Table: band gap on the k-point mesh and maximum atomic spin moment for crystals of space group I4_1/a

For 6 crystals of space group I4_1/a I calculated the band gap on the k-point mesh and maximum atomic spin moment with r2SCAN, using VASP 6.6.1, and the following table sets out the results. For the structures I relied on a prior relaxation with PBE+U, a separate method from the one behind these numbers. Zero stands for any gap under 0.1 eV. I have included the mean atomic mass, but it was not calculated in the same sense as the other columns. It comes from the formula alone.

```
crystal  gap on the k-point mesh (eV)  mean atomic mass (u)  max. spin moment of an atom (μB)
BiVO4                            2.37                    54                              0.00
MgV2O4                           0.00                    27                              1.86
V2CdO4                           0.63                    40                              1.86
CdCoF4                           1.71                    41                              2.76
ScFe2O4                          0.00                    32                              3.64
MnPbF4                           3.83                    56                              4.60
```

If we sort the table by maximum atomic spin moment, BiVO4 comes at one end with 0.00 μB and MnPbF4 at the other with 4.60 μB. A plot of mean atomic mass against maximum atomic spin moment for these crystals would show no clear trend.